Crystals of space group Pm: maximum zone-centre phonon frequency without LO shift and formation energy

Calculated maximum zone-centre phonon frequency without LO shift and formation energy of 17 crystals of space group Pm. Method PET-OMat-S, program UPET. Some of these crystals exist only on paper, and calculations of this kind cannot tell whether they can be made.

| crystal | max. phonon at Γ, no LO shift (cm⁻¹) | formation energy (eV/atom) |
|---|---|---|
| Si4GeSn2C | 617 | 0.2859 |
| CoIr | 256 | 0.0537 |
| NiCu2Ag3Sn2 | 185 | 0.0403 |
| Fe3Co2Ni6Pd | 281 | -0.0244 |
| TiCoNi2Ge4 | 291 | -0.2376 |
| HfTaW2Si4 | 446 | -0.2824 |
| ZrSn2N4 | 767 | -0.3114 |
| Fe2CoNiB4 | 756 | -0.3377 |
| HfTa2Mo3C6 | 673 | -0.3463 |
| TiNi2PdSi4 | 416 | -0.3947 |
| Ti2VNiSi4 | 458 | -0.4502 |
| CsBaSb4 | 162 | -0.4910 |
| Pt5IrSi5Ge | 409 | -0.5612 |
| ZrTi2CoSi4 | 449 | -0.5725 |
| Mg2ZnCdTe4 | 264 | -0.6642 |
| Hf3Nb2Mo3N8 | 573 | -0.9340 |
| YAlN2 | 676 | -1.3014 |

Formation energy shows no clear dependence on maximum zone-centre phonon frequency without LO shift among these crystals. Maximum zone-centre phonon frequency without LO shift ranges from 162 cm⁻¹ for CsBaSb4 to 767 cm⁻¹ for ZrSn2N4.